# Films with (110) faces: work function, surface energy and mean nearest-neighbour distance

For 16 films with (110) faces, work function, surface energy and mean nearest-neighbour distance were calculated with WC using SIESTA 5.4.2. The results are listed below.

| crystal | crystal structure | film | work function (eV) | surface energy (J/m²) | mean nearest-neighbour distance (Å) |
|---|---|---|---|---|---|
| BaCa(110) | CsCl type | 13.1 Å | 1.109 | 0.60 | 3.8161 |
| GeSnTe2(110) | P4/mmm | 15.3 Å | 4.049 | 0.28 | 2.9520 |
| InBi(110) | zinc blende | 14.5 Å | 3.965 | 0.35 | 2.9158 |
| GaBi(110) | zinc blende | 11.4 Å | 3.948 | 0.44 | 2.7510 |
| Ti(110) | fcc | 5.7 Å | 2.685 | 2.25 | 2.6904 |
| CuSn4(110) | Ccce | 8.3 Å | 3.997 | 0.61 | 2.6818 |
| LiPd2Sb(110) | Heusler | 6.8 Å | 4.140 | 1.00 | 2.6330 |
| Al3Rh(110) | P4/mmm | 10.1 Å | 4.348 | 1.74 | 2.6250 |
| NiCu2(110) | Immm | 10.2 Å | 4.989 | 2.21 | 2.4533 |
| NiCu(110) | P4/mmm | 14.0 Å | 4.865 | 2.52 | 2.4447 |
| ZnNi(110) | P4/mmm | 9.6 Å | 4.424 | 2.28 | 2.4443 |
| FeNi(110) | P4/mmm | 7.0 Å | 4.287 | 3.07 | 2.4310 |
| FeCo(110) | Cmme | 9.1 Å | 4.093 | 3.16 | 2.3514 |
| ScInN2(110) | P4/mmm | 6.8 Å | 3.862 | 1.11 | 2.2346 |
| SrLi4N2(110) | I4_1/amd | 6.7 Å | 2.582 | 1.58 | 2.0075 |
| TiMoN(110) | I4_1md | 5.9 Å | 3.152 | 3.07 | 1.9758 |

- Crystals with a higher surface energy mostly have a smaller mean nearest-neighbour distance.
- NiCu(110) and SrLi4N2(110) run against this tendency. NiCu(110) has the higher surface energy, 2.52 J/m² against 1.58 J/m², yet its mean nearest-neighbour distance is larger: 2.4447 Å against 2.0075 Å.
- The same deviation appears for Ti(110) and ScInN2(110). With 2.25 J/m² against 1.11 J/m², the surface energy of Ti(110) is higher. Its mean nearest-neighbour distance, 2.6904 Å, is nevertheless larger than that of ScInN2(110), 2.2346 Å.
- Mean nearest-neighbour distance is largest for BaCa(110) (3.8161 Å) and smallest for TiMoN(110) (1.9758 Å).